The table below lists the Fermi velocity, minimum optical phonon frequency and density of 6 crystals that contain aluminium, all calculated with BEEF-vdW in VASP 6.6.1.

<table>
<tr><th>crystal</th><th>structure</th><th>mean Fermi velocity (×10⁵ m/s)</th><th>min. optical phonon at Γ (cm⁻¹)</th><th>density (g/cm³)</th></tr>
<tr><td>TiAlWMo</td><td>P4mm</td><td>2.79</td><td>174</td><td>9.255</td></tr>
<tr><td>TiTaAlW</td><td>P4mm</td><td>2.80</td><td>129</td><td>10.976</td></tr>
<tr><td>TiAl3</td><td>Cu3Au type</td><td>5.06</td><td>260</td><td>3.413</td></tr>
<tr><td>TaAl3</td><td>I4/mmm</td><td>3.22</td><td>158</td><td>6.834</td></tr>
<tr><td>AlGaIr2</td><td>P4/mmm</td><td>3.39</td><td>82</td><td>14.186</td></tr>
<tr><td>TiNbAlW</td><td>P4mm</td><td>2.66</td><td>152</td><td>8.785</td></tr>
</table>

The highest minimum optical phonon frequency in the table was found for TiAl3 (260 cm⁻¹), the lowest minimum optical phonon frequency for AlGaIr2 (82 cm⁻¹). Crystals with a higher minimum optical phonon frequency mostly had a lower density. Comparing TiAlWMo with TaAl3 went against the tendency: the minimum optical phonon frequency of TiAlWMo was higher (174 cm⁻¹ against 158 cm⁻¹), yet its density was higher (9.255 g/cm³ against 6.834 g/cm³). These calculations did not show whether all of these crystals can be made, and some of them exist only on paper.